# Crystals of three elements: elastic constant C33, shear modulus, transverse speed of sound and entropy at 298 K

Below, 7 crystals of three elements with their elastic constant C33, shear modulus, transverse speed of sound and entropy at 298 K, each value calculated at the PET-OMAD-S level in UPET.

\begin{tabular}{lrrrr}
\hline
crystal & C33 (GPa) & shear modulus (GPa) & transverse speed of sound (km/s) & entropy at 298 K (J/(K·mol of atoms)) \\
\hline
SnPb2S3 (P-3m1) & 69.0 & 25.35 & 1.91 & 45 \\
InCuSe2 (I-42d) & 76.4 & 19.99 & 1.86 & 41 \\
SrRh2P2 (I4/mmm) & 83.9 & 36.64 & 2.36 & 32 \\
AlAgS2 (I-42d) & 84.6 & 18.58 & 2.16 & 32 \\
AlCuSe2 (I-42d) & 91.3 & 26.76 & 2.35 & 34 \\
Al2NiCu (R3m) & 240.7 & 38.02 & 2.60 & 29 \\
TiTa3C4 (P4/mmm) & 637.0 & 167.32 & 3.68 & 20 \\
\hline
\end{tabular}

The highest elastic constant C33 in the table belongs to TiTa3C4 (637.0 GPa), the lowest to SnPb2S3 (69.0 GPa). Sorting by entropy at 298 K roughly reverses the order by elastic constant C33, with a higher entropy at 298 K usually meaning a lower elastic constant C33. Compare AlCuSe2 with SrRh2P2: entropy at 298 K 34 J/(K·mol of atoms) against 32 J/(K·mol of atoms), so AlCuSe2 has the higher entropy at 298 K. Its elastic constant C33, 91.3 GPa, is still higher than the 83.9 GPa of SrRh2P2.